## Table of net spin moment per atom and band gap on the k-point mesh for crystals of space group P3_1 that contain oxygen

This table covers 9 crystals of space group P3_1 that contain oxygen. Their net spin moment per atom and band gap on the k-point mesh were obtained from calculations with r2SCAN in VASP 6.6.1. The calculations start from structures that had already been relaxed with PBE+U. Zero stands for any gap under 0.1 eV.

\begin{tabular}{lrr}
\hline
crystal & net moment per atom (μB) & gap on the k-point mesh (eV) \\
\hline
Li2VOF5 & 0.00 & 2.7 \\
VPbBO5 & 0.00 & 3.0 \\
VCoO2F4 & 0.17 & 1.2 \\
VFeO2F4 & 0.21 & 1.3 \\
FeCu2OF5 & 0.33 & 1.1 \\
CrHg2OF5 & 0.33 & 1.0 \\
LaMnBO5 & 0.38 & 0.8 \\
VCoOF5 & 0.38 & 0.7 \\
VMnO2F4 & 0.50 & 0.9 \\
\hline
\end{tabular}

A larger band gap on the k-point mesh tends to go with a smaller net spin moment per atom, although not in every case. One departure from the trend concerns VMnO2F4 and VCoOF5. The band gap on the k-point mesh is 0.9 eV for VMnO2F4 and 0.7 eV for VCoOF5, while the net spin moment per atom is 0.50 μB and 0.38 μB respectively, so the net spin moment per atom of VMnO2F4 is larger.